The minimum direct gaps of crystals of space group Cm

Calculations with CP2K at the PBE level furnish the minimum direct gaps of the 15 crystals of space group Cm collected in the following table. Structural relaxation had been carried out in advance with PBEsol. The mean atomic mass is not a result of the calculations but follows directly from the chemical formula.

| crystal | mean atomic mass (u) | minimum direct gap (eV) |
|---|---|---|
| LuAl2InO6 | 44.0 | 3.11 |
| Si2Ge | 42.9 | 0.54 |
| YAl4GaN6 | 29.2 | 3.00 |
| ScAl3N4 | 22.7 | 3.88 |
| Ge4TeSeS2 | 70.2 | 0.25 |
| ZnCd4Te5 | 115.3 | 0.84 |
| HfSi3Ge2N8 | 37.1 | 1.58 |
| Mg5CdO6 | 27.5 | 2.38 |
| Sc3AlO6 | 25.8 | 3.81 |
| Si3Ge2 | 45.9 | 0.91 |
| GeSnTe2 | 111.6 | 0.24 |
| ZnGe2SnN4 | 48.2 | 0.84 |
| TaVO5 | 44.6 | 1.77 |
| HfWO5 | 63.2 | 0.94 |
| CaZn3O4 | 37.5 | 1.40 |

In most cases, the crystal with the higher mean atomic mass of a given pair is the one with the smaller minimum direct gap. Compare HfWO5 with Si2Ge: the mean atomic mass is higher for HfWO5 (63.2 u, against 42.9 u), whereas the minimum direct gap is larger (0.94 eV, against 0.54 eV). Likewise, LuAl2InO6 has a higher mean atomic mass than HfSi3Ge2N8 (44.0 u and 37.1 u respectively), but the minimum direct gap of LuAl2InO6, at 3.11 eV, is larger than that of HfSi3Ge2N8, at 1.58 eV. The extremes of minimum direct gap are found in ScAl3N4 (3.88 eV) and GeSnTe2 (0.24 eV). Averaged over the 4 crystals that contain aluminium, the minimum direct gap is 3.45 eV, compared with 1.06 eV for the others.